The following table lists 18 crystals that contain aluminium together with their bulk modulus, shear modulus and volume per atom, values that were obtained from MACE-MPA-0 calculations carried out in MACE.

| crystal | bulk modulus (GPa) | shear modulus (GPa) | volume per atom (Å³) |
|---|---|---|---|
| AlSb3P4 (Pmm2) | 44 | 19.31 | 22.838 |
| CaAl2Ga2 (Imm2) | 48 | 20.10 | 20.334 |
| Al2InBSb2As2 (Pmm2) | 57 | 21.85 | 24.928 |
| Al2Ga2InAs4P (Cm) | 70 | 32.37 | 24.013 |
| Al2NiCu2Ag (P4mm) | 115 | 33.65 | 13.337 |
| AlNi2As (Pmc2_1) | 120 | 44.37 | 13.664 |
| Sc3AlGa4O12 (P1) | 140 | 57.49 | 11.679 |
| Ti3AlNi4 (Im-3m) | 142 | 23.67 | 13.271 |
| AlPtIrAs (Pmn2_1) | 160 | 49.14 | 16.037 |
| AlNi3 (Cu3Au type) | 160 | 75.22 | 11.293 |
| AlGa2N3 (P3m1) | 162 | 100.53 | 11.349 |
| Al6Ni5Cu (Cmmm) | 165 | 64.49 | 12.137 |
| Al2Ru (I4/mmm) | 175 | 113.54 | 13.785 |
| Al3FeCo4 (P4/mmm) | 181 | 107.06 | 11.658 |
| Sc4AlInN6 (C2/m) | 200 | 134.82 | 11.155 |
| LiAl10CuO16 (P2/m) | 205 | 103.02 | 9.341 |
| Sc4Al3N7 (R3m) | 220 | 141.11 | 10.234 |
| Ta3AlC4 (Cmmm) | 320 | 167.10 | 10.930 |

The largest volume per atom in the table is found for Al2InBSb2As2, namely 24.928 Å³, and the smallest for LiAl10CuO16, namely 9.341 Å³. The bulk modulus and the volume per atom tend to run in opposite directions here: a higher bulk modulus usually goes together with a smaller volume per atom. The comparison between Al2Ru and Sc3AlGa4O12 does not fit this picture. The bulk modulus of Al2Ru is 175 GPa, higher than the 140 GPa of Sc3AlGa4O12, but the volume per atom of Al2Ru is larger, at 13.785 Å³ compared with 11.679 Å³. A further exception is found for AlPtIrAs and Al2NiCu2Ag. Of the two, AlPtIrAs has the higher bulk modulus (160 GPa against 115 GPa), yet its volume per atom of 16.037 Å³ is larger than the 13.337 Å³ of Al2NiCu2Ag. For the 3 crystals that contain indium, the volume per atom averages 20.032 Å³, whereas for the remaining crystals it averages 13.459 Å³.